The following table contains calculated outward shift of the neighbours, gap between filled and empty levels and defect formation energy for 10 point defects in crystals that contain sodium. The calculations were done with r2SCAN in the unnamed plane-wave code.

\begin{tabular}{lrrrrr}
\hline
crystal & crystal structure & defect & mean outward shift of neighbours (Å) & gap between filled and empty levels (eV) & defect formation energy (eV) \\
\hline
Na3InP2O8 & C2/m & O vacancy (site 1 of 3), cell of 41 atoms & -0.188 & 3.631 & 4.778 \\
NaInW2O8 & P2 & O vacancy (site 3 of 4), cell of 23 atoms & -0.170 & 1.806 & 4.250 \\
NaNO3 & R-3c & N vacancy, cell of 29 atoms & -0.360 & 1.793 & 2.951 \\
Na3ClO & Pm-3m & O vacancy, cell of 39 atoms & 0.056 & 1.486 & 5.451 \\
Na2TaNbO6 & R3 & Nb vacancy, cell of 39 atoms & 0.139 & 0.531 & 17.835 \\
NaLuSeS & I4\_1md & S vacancy, cell of 31 atoms & -0.030 & 0.220 & 5.115 \\
Na3Bi & P6\_3/mmc & Bi vacancy, cell of 23 atoms & 0.169 & 0.000 & 1.857 \\
Na3Li3CdBr8 & C2/m & Li vacancy (site 2 of 2), cell of 29 atoms & 0.172 & 0.000 & 4.363 \\
Na4Mg4Sb3P & Cm & Na vacancy (site 4 of 4), cell of 47 atoms & -0.058 & 0.000 & 1.851 \\
NaCoO2 & R-3m & Na vacancy, cell of 27 atoms & 0.035 & 0.000 & 2.357 \\
\hline
\end{tabular}

There is a general tendency for the gap between filled and empty levels to be smaller when the outward shift of the neighbours is larger. The tendency does not hold for the Nb vacancy in Na2TaNbO6 and the Na vacancy in Na4Mg4Sb3P. The outward shift of the neighbours of the Nb vacancy in Na2TaNbO6 is larger (0.139 Å, against −0.058 Å for the Na vacancy in Na4Mg4Sb3P). Its gap between filled and empty levels is larger (0.531 eV, against 0.000 eV). The defects are neutral, and their energies are for atoms exchanged with the pure elements.